# Calculated isotopically pure lattice thermal conductivity at 300 K and lattice parameter b in crystals of space group Pnnm

The table lists isotopically pure lattice thermal conductivity at 300 K and lattice parameter b for 10 crystals of space group Pnnm. All values were calculated with PBEsol in VASP.

```
crystal,"lattice thermal conductivity at 300 K, single isotopes (W/(m K))",b (Å)
OsSb2,25.53,6.69
OsAs2,31.46,6.19
RuAs2,37.98,6.17
OsSe2,36.01,5.96
RuSe2,41.78,5.94
FeAs2,38.27,5.91
OsP2,44.94,5.90
RuP2,49.55,5.87
FeSe2,35.52,5.69
FeP2,81.11,5.58
```

Of the crystals in the table, FeP2 has the highest isotopically pure lattice thermal conductivity at 300 K, at 81.11 W/(m K). The lowest isotopically pure lattice thermal conductivity at 300 K belongs to OsSb2, at 25.53 W/(m K). The table shows a tendency. As the lattice parameter b grows, the isotopically pure lattice thermal conductivity at 300 K mostly falls. The tendency fails for RuSe2 and FeSe2. The lattice parameter b is 5.94 Å for RuSe2 and 5.69 Å for FeSe2. The isotopically pure lattice thermal conductivity at 300 K is 41.78 W/(m K) for RuSe2 and 35.52 W/(m K) for FeSe2, so that of RuSe2 is higher.